Table of gap between filled and empty levels, defect formation energy and outward shift of the neighbours for tellurium vacancies in crystals that contain tellurium

The following table holds calculated gap between filled and empty levels, defect formation energy and outward shift of the neighbours for 19 tellurium vacancies in crystals that contain tellurium. We run all calculations with r2SCAN in the unnamed plane-wave code.

```
crystal        crystal structure                                                defect  gap between filled and empty levels (eV)  defect formation energy (eV)  mean outward shift of neighbours (Å)
Li2ZrTeO6                     R3                          Te vacancy, cell of 39 atoms                                       1.1                         13.89                                  0.26
Cs3TeF                     Pm-3m                          Te vacancy, cell of 34 atoms                                       0.6                          4.50                                  0.07
AgInTe2                    P-4m2                          Te vacancy, cell of 31 atoms                                       0.4                          2.15                                  0.05
Mo5Te2Se8                      –     Te vacancy (site 2 of 2), sheet, cell of 29 atoms                                       0.8                          2.31                                 -0.01
MgZn5Te3S3                    Pm            Te vacancy (site 2 of 3), cell of 23 atoms                                       1.6                          3.11                                 -0.08
Zn2BeTeSe2                  P3m1                          Te vacancy, cell of 23 atoms                                       1.9                          3.94                                 -0.12
Cd2TeSe                    P-4m2                          Te vacancy, cell of 31 atoms                                       1.3                          2.63                                 -0.14
Zn2CdTe2S                     Cm  Te vacancy (next to 1 Cd and 3 Zn), cell of 35 atoms                                       1.5                          3.08                                 -0.16
Sn3Te2Se                   P-3m1                          Te vacancy, cell of 23 atoms                                       0.4                          1.87                                 -0.20
Zn3Cd2Te2S3                  R3m            Te vacancy (site 2 of 2), cell of 29 atoms                                       1.2                          3.19                                 -0.21
Cs2MnTe2                    Ibam                          Te vacancy, cell of 29 atoms                                       1.4                          3.82                                 -0.30
Ga2TeS2                   I4_1md                          Te vacancy, cell of 39 atoms                                       1.3                          2.44                                 -0.35
Cd4HgTe4Se                  Imm2           Te vacancy (next to 4 Cd), cell of 29 atoms                                       1.1                          2.85                                 -0.36
Cd3TeSe2                  Cmc2_1                          Te vacancy, cell of 35 atoms                                       1.5                          2.96                                 -0.37
In2CuAgTe2Se2                 C2                          Te vacancy, cell of 31 atoms                                       0.2                          2.06                                 -0.38
CdHgTeS                    P-4m2           Te vacancy (next to 4 Hg), cell of 31 atoms                                       0.8                          1.15                                 -0.41
Ge2SnTe2Se                    Cm            Te vacancy (site 2 of 2), cell of 23 atoms                                       0.4                          1.96                                 -0.47
In4Te5S                       Cm            Te vacancy (site 3 of 3), cell of 29 atoms                                       1.2                          1.04                                 -0.47
Ga2In2Te5S                    Cm           Te vacancy (next to 2 In), cell of 29 atoms                                       0.2                          0.91                                 -0.51
```

Most crystals that have a higher defect formation energy also show a larger outward shift of the neighbours. One departure is seen for the Te vacancy in Cs2MnTe2, whose defect formation energy of 3.82 eV is higher than the 2.15 eV of the Te vacancy in AgInTe2, while its outward shift of the neighbours of -0.30 Å is smaller than the 0.05 Å of the Te vacancy in AgInTe2. The outward shift of the neighbours ranges from -0.51 Å for the Te vacancy in Ga2In2Te5S to 0.26 Å for the Te vacancy in Li2ZrTeO6. The defect energies assume neutral defects and atoms exchanged with the pure elements.